The table below summarises the volume per atom and maximum zone-centre phonon frequency without LO shift of 14 crystals that contain silver. All values were obtained from PET-MAD-S 1.6 calculations performed in UPET.

| crystal | volume per atom (Å³) | max. phonon at Γ, no LO shift (cm⁻¹) |
|---|---|---|
| AgSbF4 (Cmmm) | 17.5 | 435 |
| AgGaS2 (I-42d) | 21.5 | 345 |
| Ag2SeC2SN2 (Pm) | 24.3 | 2125 |
| Cu2AgSn (Pm) | 15.7 | 196 |
| AlAgPt2F12 (P-1) | 12.9 | 631 |
| Ag2AuPd (Pmm2) | 16.8 | 173 |
| SrAgSi3 (I4mm) | 19.7 | 350 |
| LiIn2Ag (F-43m) | 20.1 | 234 |
| TaAgO3 (cubic perovskite) | 12.4 | 544 |
| ZnCuAgPt (Pmm2) | 14.5 | 199 |
| AgAu (P4/mmm) | 17.6 | 147 |
| LaAl3Ag (I4mm) | 20.9 | 319 |
| CuAgAuSn (P3m1) | 18.1 | 191 |
| Ti2Ag5F13 (C2/m) | 13.5 | 544 |

The volume per atom is largest for Ag2SeC2SN2, at 24.3 Å³, and smallest for TaAgO3, at 12.4 Å³. The maximum zone-centre phonon frequency without LO shift and the volume per atom do not appear to be related in any systematic way here. Averaged over the 3 crystals that contain fluorine, the volume per atom is 14.6 Å³. For the other crystals the mean is 18.3 Å³.